Films that contain nickel compared by density of states near the Fermi level and work function

The rows hold 19 films that contain nickel. Their density of states near the Fermi level and work function are calculated values, obtained with BLYP in SIESTA. Before these calculations, each structure was relaxed with PBEsol.

```
crystal          crystal structure    film  DOS within 0.2 eV of the Fermi level (states/eV per atom)  work function (eV)
CoNiSi4(101)                P4/mmm  12.3 Å                                                      0.261               4.441
Ni2RuSi6(10-10)              P-3m1  10.0 Å                                                      0.322               4.341
NiB(100)                      Cmcm   8.7 Å                                                      0.396               4.469
Al6Ni5Pd(001)                 C2/m  18.4 Å                                                      0.437               4.079
NiGe(001)                     Pnma  11.5 Å                                                      0.475               3.940
Al4Ni3(001)                   C2/m  13.6 Å                                                      0.516               3.717
Ni2AgSn(110)               Heusler   4.3 Å                                                      0.529               3.993
NiCuTeSe(11-20)                R3m   7.3 Å                                                      0.530               4.371
Al2CoNi(100)                  Pmma   4.0 Å                                                      0.762               4.059
FeNi2Pt(110)                  Imma   8.5 Å                                                      0.823               4.715
FeCo2NiB2(110)                Fmm2   7.2 Å                                                      0.900               4.133
NiCu2Pt(010)                    Cm   6.6 Å                                                      0.918               4.094
NiCu(11-20)                   R-3m   3.7 Å                                                      0.979               3.988
FeCoNi(100)                   I4mm   6.1 Å                                                      0.995               3.753
FeNiPd(010)                   Imm2   8.8 Å                                                      1.016               4.032
Mn2CoNi(110)                P4/mmm   6.1 Å                                                      1.121               4.109
MnFe3NiPt(110)                P4mm   3.6 Å                                                      1.134               4.078
NiMoSi(110)           half-Heusler   7.8 Å                                                      1.186               4.074
CoNiPt2(110)                  Pmmm   6.4 Å                                                      1.315               4.736
```

At the top for density of states near the Fermi level stands CoNiPt2(110), with 1.315 states/eV per atom. At the bottom stands CoNiSi4(101), with 0.261 states/eV per atom. In this table the density of states near the Fermi level neither rises nor falls with the work function in any clear way. In work function, Al2CoNi(100) and NiMoSi(110) are close, at 4.059 eV and 4.074 eV. In density of states near the Fermi level they are far apart, at 0.762 states/eV per atom and 1.186 states/eV per atom. The 4 crystals that contain platinum have a mean density of states near the Fermi level of 1.047 states/eV per atom. The others average 0.695 states/eV per atom.